## Maximum zone-centre phonon frequency without LO shift and volume per atom for a set of crystals of space group Cmmm

The table lists maximum zone-centre phonon frequency without LO shift and volume per atom for 17 crystals of space group Cmmm. All values were obtained from r2SCAN calculations in VASP 6.6.1.

| crystal | max. phonon at Γ, no LO shift (cm⁻¹) | volume per atom (Å³) |
|---|---|---|
| TiGeO4 | 826 | 10.0 |
| Hf3TiO8 | 719 | 10.3 |
| TaAlO4 | 862 | 10.3 |
| Hf3SnO8 | 700 | 10.7 |
| HfGeO4 | 828 | 10.9 |
| InAsO4 | 806 | 11.0 |
| ZrGeO4 | 816 | 11.2 |
| ScNbO4 | 804 | 11.9 |
| InMoO4 | 798 | 12.1 |
| ZrHfO4 | 796 | 12.6 |
| WMo | 251 | 15.8 |
| NbRe | 241 | 16.1 |
| AgMo | 204 | 16.2 |
| NbAl3 | 363 | 16.2 |
| TaAg | 163 | 17.5 |
| ZrSi | 322 | 18.3 |
| SrBrCl | 221 | 36.3 |

Across the set, maximum zone-centre phonon frequency without LO shift spans 163 cm⁻¹ (TaAg) to 862 cm⁻¹ (TaAlO4). Crystals with a larger volume per atom tend to have a lower maximum zone-centre phonon frequency without LO shift. An exception is ZrGeO4, whose volume per atom of 11.2 Å³ exceeds that of Hf3TiO8 (10.3 Å³), yet whose maximum zone-centre phonon frequency without LO shift (816 cm⁻¹) is higher than that of Hf3TiO8 (719 cm⁻¹). No monotonic trend in maximum zone-centre phonon frequency without LO shift appears in TiGeO4 826 cm⁻¹, ZrGeO4 816 cm⁻¹, HfGeO4 828 cm⁻¹.